Computed minimum direct gap, electron affinity and ionisation energy for films that contain oxygen

All values of minimum direct gap, electron affinity and ionisation energy in the table refer to 11 films that contain oxygen and were computed with CP2K 2026.2 at the PBEsol level. The geometries were taken from earlier relaxations performed with PBE.

| crystal | crystal structure | film | minimum direct gap (eV) | electron affinity (eV) | ionisation energy (eV) |
|---|---|---|---|---|---|
| MgSiO3(100) | C2/m | 6.3 Å | 4.868 | 3.0 | 7.736 |
| SnSiO4(010) | Cmmm | 13.0 Å | 1.411 | 5.9 | 7.286 |
| ZrTiN2O(010) | Cc | 8.1 Å | 1.711 | 4.2 | 5.880 |
| TiO2(001) | C2/m | 6.3 Å | 2.721 | 4.6 | 7.096 |
| YNbO4(100) | P2_1 | 5.2 Å | 2.912 | 4.1 | 6.929 |
| NaTaO3(100) | Cmcm | 10.8 Å | 3.510 | 3.6 | 7.079 |
| PbSbClO2(100) | Cmcm | 5.7 Å | 1.956 | 4.5 | 6.406 |
| Zr3HfO8(010) | Immm | 6.9 Å | 3.757 | 3.7 | 7.408 |
| MgWO4(010) | P2/c | 5.8 Å | 3.946 | 3.4 | 7.336 |
| HfGeO4(010) | Cmmm | 6.7 Å | 1.855 | 5.7 | 7.582 |
| RbBiO2(001) | C2/c | 12.6 Å | 1.949 | 2.4 | 4.340 |

The minimum direct gap ranges from 1.411 eV for SnSiO4(010) to 4.868 eV for MgSiO3(100). A smaller electron affinity is mostly found in crystals whose minimum direct gap is larger. This trend does not hold for every pair, however. Of Zr3HfO8(010) and RbBiO2(001), Zr3HfO8(010) has the larger minimum direct gap (3.757 eV against 1.949 eV), yet its electron affinity (3.7 eV) is larger than that of RbBiO2(001) (2.4 eV). Although PbSbClO2(100) and RbBiO2(001) have nearly the same minimum direct gap (1.956 eV and 1.949 eV), their electron affinities differ clearly, at 4.5 eV and 2.4 eV.